### Calculated density of states near the Fermi level and formation energy of crystals that contain silver

The table lists density of states near the Fermi level and formation energy for 8 crystals that contain silver, calculated with PBEsol in VASP 6.6.1.

| crystal | structure | DOS within 0.2 eV of the Fermi level (states/eV per atom) | formation energy (eV/atom) |
|---|---|---|---|
| AgRh | Cmmm | 1.33 | 0.316 |
| LiAg2O6 | P321 | 0.81 | 0.143 |
| TiCo2Ag | P4/mmm | 0.69 | -0.045 |
| In3Ag | Cmmm | 0.39 | 0.046 |
| AgAu2Sn2 | I4_1/amd | 0.35 | -0.029 |
| Cu2AgPt | P4/mmm | 0.29 | -0.059 |
| Ag3SF2 | Immm | 0.28 | -0.678 |
| Ag3Sn | Fm-3m | 0.22 | -0.008 |

A higher formation energy mostly goes with a higher density of states near the Fermi level. One case against the tendency is Ag3Sn versus TiCo2Ag: formation energy -0.008 eV/atom against -0.045 eV/atom, but density of states near the Fermi level 0.22 states/eV per atom against 0.69 states/eV per atom, so the density of states near the Fermi level of Ag3Sn is lower. The density of states near the Fermi level spans from 0.22 states/eV per atom for Ag3Sn to 1.33 states/eV per atom for AgRh.